**Computed mean nearest-neighbour distance and density, crystals of space group P3m1**

Here we list 14 crystals of space group P3m1 together with their mean nearest-neighbour distance and density. The values are results of MACE-MPA-0 calculations that we run in MACE. Unlike the other values, the mean atomic mass follows directly from the formula.

```
crystal        mean atomic mass (u)  mean nearest-neighbour distance (Å)  density (g/cm³)
Mg4GeSnO8                     29.75                                 1.93            4.116
Al6Sb2P3N                     42.70                                 2.33            3.288
ZrTiMo4N6                     50.58                                 2.18            8.074
Ce2YScO6                      51.01                                 2.26            6.028
Ba4AlGa3Si4H4                 56.37                                 2.16            4.481
HfTiRuN3                      61.57                                 2.11            9.803
ZrSiGe2                       66.14                                 2.48            4.536
TaGeC2                        69.40                                 2.02            8.769
MgZn8CdSe10                   72.47                                 2.50            4.868
CoPdGe                        79.33                                 2.47            9.370
Zn2CdSe3                      80.01                                 2.52            5.156
Al4In2Sb5N                    80.03                                 2.54            4.654
In4B2Sb5N                     91.98                                 2.51            6.250
Cd3Te2Se                     111.90                                 2.79            5.374
```

Of all crystals in the table, Cd3Te2Se has the largest mean nearest-neighbour distance (2.79 Å) and Mg4GeSnO8 the smallest (1.93 Å). In most cases, a larger mean nearest-neighbour distance goes together with a higher mean atomic mass. Compare Al6Sb2P3N with TaGeC2: Al6Sb2P3N has the larger mean nearest-neighbour distance, 2.33 Å against 2.02 Å, while its mean atomic mass of 42.70 u is lower than the 69.40 u of TaGeC2.